The table below lists 11 point defects in crystals that contain germanium together with their defect formation energy and maximum shift of a host atom, all of which were calculated with PBE in GPAW.

```
crystal    crystal structure                                                                defect  defect formation energy (eV)  max. shift of a host atom (Å)
Mg2GeSnO6                 R3                                          Ge vacancy, cell of 39 atoms                        10.796                          0.299
Ge2Sn                  P-6m2                                     Ge interstitial, cell of 37 atoms                         1.712                          0.070
Si9Ge                     Cm                            Si vacancy (site 7 of 9), cell of 29 atoms                         3.458                          0.309
Ge7Sn                   P3m1  Sn vacancy, +3% biaxial strain in the (0001) plane, cell of 31 atoms                         2.339                          0.293
ZrHfGe2S2               P4mm                                          Zr vacancy, cell of 23 atoms                         3.441                          0.108
Si5Ge                   P3m1                    Ge-on-Si antisite (site 4 of 10), cell of 48 atoms                         0.064                          0.047
Si5Ge5Sn2               P3m1                            Ge vacancy (site 5 of 5), cell of 35 atoms                         3.002                          0.457
Ge2SeS                     –                                   Se vacancy, sheet, cell of 31 atoms                         1.962                          0.677
Si10GeSn                  Cm                           Si vacancy (site 7 of 10), cell of 23 atoms                         1.652                          2.355
Si2Ge                   C2/m                  Si vacancy (next to 2 Ge and 2 Si), cell of 35 atoms                         2.981                          0.268
Si2GeC                  P3m1                      Si-on-C antisite (site 1 of 3), cell of 36 atoms                        -0.561                          0.312
```

The two ends of the table in defect formation energy are the Ge vacancy in Mg2GeSnO6, with 10.796 eV, and the Si-on-C antisite in Si2GeC, with -0.561 eV, the former having the highest defect formation energy and the latter the lowest defect formation energy. In this table, the defect formation energy and the maximum shift of a host atom show no clear relation to each other.